For 8 crystals that contain lead I computed mean nearest-neighbour distance and band gap at the PBE level in VASP. The table gives the values. The column with the mean atomic mass comes from the formulas, not from the calculations. Some of these crystals exist only on paper, and calculations like these do not show whether they can all be made.

```
crystal     structure  mean nearest-neighbour distance (Å)  mean atomic mass (u)  band gap (eV)
Rb2PbPBr         Cmmm                               3.0640                  97.8           0.00
Ge7Pb5             P3                               2.6492                 128.7           0.00
SnPbP2           P2/m                               2.4495                  97.0           0.00
Pb2O3          P2_1/c                               2.2165                  92.5           1.04
YbPbTe2          R-3m                               3.2154                 158.9           1.39
ZrHfPb2O6       Fm-3m                               2.2520                  78.0           2.37
SrTiSnPbO6      F-43m                               2.1567                  55.7           2.89
SrPbS2O6           Pm                               1.7685                  45.5           3.66
```

The mean band gap is 2.49 eV for the 4 crystals that contain oxygen and 0.35 eV for those that do not. As a rule, the mean atomic mass is lower where the band gap is larger, though not in every case. YbPbTe2 and SnPbP2 are an exception. YbPbTe2 has the larger band gap (1.39 eV against 0.00 eV). Yet its mean atomic mass is higher, at 158.9 u against 97.0 u.